Calculated net spin moment per atom and density of states near the Fermi level of crystals that contain manganese

Calculations with LAK in VASP 6.6.1 gave the net spin moment per atom and density of states near the Fermi level listed here for 10 crystals that contain manganese. The crystal structures were relaxed beforehand with PBE.

| crystal | structure | net moment per atom (μB) | DOS within 0.2 eV of the Fermi level (states/eV per atom) |
|---|---|---|---|
| Mn5ZnIr2 | Amm2 | 2.39 | 0.72 |
| Mn4Zn3Au | P4/mmm | 1.93 | 0.40 |
| MnBi | NiAs type | 1.91 | 0.37 |
| Mn6PtRuN2 | P4/mmm | 1.98 | 0.70 |
| MnFe4 | I4/mmm | 2.82 | 0.63 |
| MnBC | P-6m2 | 1.29 | 0.14 |
| MnFePd5Pt | Pmmm | 1.18 | 0.54 |
| NaLiMn2Te4 | Pm | 1.00 | 0.27 |
| KMnP | P4/nmm | 1.01 | 0.58 |
| MnWO4 | Cmmm | 0.74 | 0.23 |

- The largest net spin moment per atom in the table belongs to MnFe4, at 2.82 μB, and the smallest to MnWO4, at 0.74 μB.
- Across the table, the density of states near the Fermi level tends to be higher in crystals whose net spin moment per atom is larger.
- MnBi departs from this pattern relative to KMnP. Its net spin moment per atom is larger, 1.91 μB against 1.01 μB, while its density of states near the Fermi level is lower, 0.37 states/eV per atom against 0.58 states/eV per atom.
- NaLiMn2Te4 and KMnP have nearly the same net spin moment per atom, 1.00 μB and 1.01 μB, but clearly different densities of states near the Fermi level, 0.27 states/eV per atom and 0.58 states/eV per atom.

The calculations do not settle which of these crystals can actually be made. Some of them exist only on paper.